Below you will find 9 films that contain cobalt. Their work function and maximum atomic spin moment were calculated with vdW-DF-C09, and SIESTA was the program used. For the geometry, the structures were taken as relaxed earlier with PBE.

```json
[
  {"crystal": "Fe2Co2Ni(001)", "crystal structure": "C2/m", "film": "10.9 Å", "work function (eV)": 4.0, "max. spin moment of an atom (μB)": 3.02},
  {"crystal": "Fe2Co5(0001)", "crystal structure": "–", "film": "14 Å, Fe at the surface", "work function (eV)": 4.9, "max. spin moment of an atom (μB)": 2.55},
  {"crystal": "CoRh(10-10)", "crystal structure": "R-3m", "film": "6.1 Å", "work function (eV)": 4.6, "max. spin moment of an atom (μB)": 1.97},
  {"crystal": "Co6Pd(100)", "crystal structure": "C2/m", "film": "12.6 Å", "work function (eV)": 4.4, "max. spin moment of an atom (μB)": 1.88},
  {"crystal": "Co2Cu4Ag(100)", "crystal structure": "C2/m", "film": "10.5 Å", "work function (eV)": 4.6, "max. spin moment of an atom (μB)": 1.74},
  {"crystal": "Co5Ni2(0001)", "crystal structure": "–", "film": "14 Å, Ni at the surface", "work function (eV)": 4.8, "max. spin moment of an atom (μB)": 1.63},
  {"crystal": "Co5Ag2(0001)", "crystal structure": "–", "film": "14 Å, Ag at the surface", "work function (eV)": 4.9, "max. spin moment of an atom (μB)": 1.57},
  {"crystal": "Co2Ru(0001)", "crystal structure": "CdI2 type", "film": "18.7 Å", "work function (eV)": 4.9, "max. spin moment of an atom (μB)": 1.46},
  {"crystal": "LaCoSi(100)", "crystal structure": "P4/nmm", "film": "8.1 Å", "work function (eV)": 2.8, "max. spin moment of an atom (μB)": 0.00}
]
```

Within this table, knowing the work function of a crystal does not help to predict its maximum atomic spin moment in any clear way. A quick scan shows that the maximum atomic spin moment ranges from 0.00 μB for LaCoSi(100) up to 3.02 μB for Fe2Co2Ni(001).